## Electron affinity, minimum direct gap and surface energy for a set of films that contain tellurium

Each row of the table is one of 9 films that contain tellurium, and the columns give its electron affinity, minimum direct gap and surface energy. The numbers were calculated in the unnamed plane-wave code with PBEsol.

\begin{tabular}{lrrrrr}
\hline
crystal & crystal structure & film & electron affinity (eV) & minimum direct gap (eV) & surface energy (J/m²) \\
\hline
Cs2TeCl6(111) & Fm-3m & 18.1 Å & 3.43 & 2.710 & 0.1 \\
ZnHgTeSe(11-20) & R3m & 4.3 Å & 3.78 & 1.598 & 0.2 \\
Sb4Te3Se3(010) & C2/m & 4.2 Å & 3.73 & 1.385 & 0.2 \\
ZnCd3HgTe5(010) & Cm & 9.1 Å & 3.90 & 1.281 & 0.2 \\
MgHgTe2(11-20) & R3m & 9.2 Å & 4.07 & 1.310 & 0.3 \\
MgZn2Hg2Te5(100) & I-4m2 & 6.7 Å & 4.01 & 0.929 & 0.3 \\
ZnTe(110) & zinc blende & 17.3 Å & 3.57 & 1.560 & 0.3 \\
ZnBe2CdTe3Se(010) & Cm & 10.3 Å & 3.58 & 2.062 & 0.4 \\
Zn5TeSe4(100) & I-4m2 & 6.1 Å & 3.75 & 1.603 & 0.4 \\
\hline
\end{tabular}

The minimum direct gap ranges from 0.929 eV for MgZn2Hg2Te5(100) to 2.710 eV for Cs2TeCl6(111). Across the table, a larger electron affinity tends to go with a smaller minimum direct gap. ZnHgTeSe(11-20) and Sb4Te3Se3(010) are an example where the tendency fails: the electron affinity of ZnHgTeSe(11-20) is larger (3.78 eV against 3.73 eV), and still its minimum direct gap, 1.598 eV, is larger than the 1.385 eV found for Sb4Te3Se3(010). Of the crystals in the table, 4 contain mercury. Their minimum direct gap averages 1.280 eV, while the other crystals average 1.864 eV.